Results for crystals that contain strontium: maximum atomic spin moments

For 12 crystals that contain strontium, the maximum atomic spin moments were calculated with r2SCAN using GPAW 26.7.0, and the results are collected in the table below. The mean atomic mass column is taken from the formula rather than from the calculations.

```json
[
  {"crystal": "Sr2CuTeO6", "structure": "I4/m", "mean atomic mass (u)": 46, "max. spin moment of an atom (μB)": 0.69},
  {"crystal": "Sr2NbRuO6", "structure": "P4/mmm", "mean atomic mass (u)": 47, "max. spin moment of an atom (μB)": 0.92},
  {"crystal": "Sr2Mn2O5", "structure": "Pbam", "mean atomic mass (u)": 41, "max. spin moment of an atom (μB)": 3.58},
  {"crystal": "SrCaRu2O6", "structure": "Imm2", "mean atomic mass (u)": 43, "max. spin moment of an atom (μB)": 1.46},
  {"crystal": "SrHfFe2O6", "structure": "R32", "mean atomic mass (u)": 47, "max. spin moment of an atom (μB)": 4.09},
  {"crystal": "Sr2NiSO6", "structure": "I4/m", "mean atomic mass (u)": 36, "max. spin moment of an atom (μB)": 1.72},
  {"crystal": "Sr2NbFeO6", "structure": "P4/mmm", "mean atomic mass (u)": 42, "max. spin moment of an atom (μB)": 3.98},
  {"crystal": "Sr2HfRuO6", "structure": "C2/m", "mean atomic mass (u)": 55, "max. spin moment of an atom (μB)": 1.48},
  {"crystal": "BaSrMn2O6", "structure": "P-3m1", "mean atomic mass (u)": 43, "max. spin moment of an atom (μB)": 2.79},
  {"crystal": "Sr2MnWO6", "structure": "Fm-3m", "mean atomic mass (u)": 51, "max. spin moment of an atom (μB)": 4.36},
  {"crystal": "SrMnCuAs2", "structure": "I-4m2", "mean atomic mass (u)": 71, "max. spin moment of an atom (μB)": 3.82},
  {"crystal": "Sr2CrGeO6", "structure": "Fm-3m", "mean atomic mass (u)": 40, "max. spin moment of an atom (μB)": 2.04}
]
```

Sr2MnWO6 tops the table for maximum atomic spin moment with 4.36 μB, while Sr2CuTeO6 comes last with 0.69 μB. There is no obvious connection between the mean atomic mass and the maximum atomic spin moment of these crystals.